The table below lists the change in volume per atom and distance to the site's neighbours of 7 antimony-doped crystals. All values were calculated with GFN1-xTB in tblite 0.8.0.

<table>
<tr><th>crystal</th><th>crystal structure</th><th>defect</th><th>change in volume (%)</th><th>mean distance to neighbours (Å)</th></tr>
<tr><td>Si5Sn</td><td>Imm2</td><td>Sb-doped, cell of 30 atoms</td><td>-0.527</td><td>2.6563</td></tr>
<tr><td>CoSi</td><td>P2_13</td><td>Sb-doped, cell of 32 atoms</td><td>0.853</td><td>2.6407</td></tr>
<tr><td>In4AsP3</td><td>R3m</td><td>Sb-doped, cell of 32 atoms</td><td>1.144</td><td>2.7734</td></tr>
<tr><td>Si5Ge6Sn</td><td>P31m</td><td>Sb-doped, cell of 36 atoms</td><td>0.293</td><td>2.7010</td></tr>
<tr><td>Si3Ge5Sn2</td><td>C2</td><td>Sb-doped, cell of 30 atoms</td><td>1.543</td><td>2.6511</td></tr>
<tr><td>Si2Sn</td><td>Cm</td><td>Sb-doped, cell of 36 atoms</td><td>-0.421</td><td>2.6822</td></tr>
<tr><td>Si3Ge5Sn3C</td><td>P3m1</td><td>Sb-doped, cell of 36 atoms</td><td>0.996</td><td>2.6723</td></tr>
</table>

In these data the change in volume per atom does not follow the distance to the site's neighbours in any evident way.